# Worked example on crystals of space group Imm2 that contain oxygen: band gap, formation energy, lattice parameter a and lattice parameter b

Using VASP with TPSS, the band gap, formation energy, lattice parameter a and lattice parameter b were calculated for each of 6 crystals of space group Imm2 that contain oxygen, and the table records the results.

| crystal | band gap (eV) | formation energy (eV/atom) | a (Å) | b (Å) |
|---|---|---|---|---|
| SiGeO4 | 3.901 | -2.170 | 5.477 | 8.982 |
| HfSiO4 | 5.128 | -3.114 | 5.861 | 9.961 |
| SnSiO4 | 2.969 | -2.112 | 5.744 | 9.221 |
| SiCO4 | 5.844 | -1.750 | 4.839 | 7.626 |
| TiSiO4 | 3.860 | -2.926 | 5.651 | 9.656 |
| SiGe2SnO8 | 1.628 | -1.914 | 6.306 | 6.408 |

The largest lattice parameter a in the table belonged to SiGe2SnO8, at 6.306 Å, while SiCO4 had the smallest lattice parameter a, at 4.839 Å. Crystals with a larger band gap mostly had a smaller lattice parameter a, though the tendency was not strict. Comparing HfSiO4 with TiSiO4 gave a counterexample. The band gap of HfSiO4, 5.128 eV, was larger than that of TiSiO4, 3.860 eV, whereas its lattice parameter a, 5.861 Å, was larger than the 5.651 Å found for TiSiO4.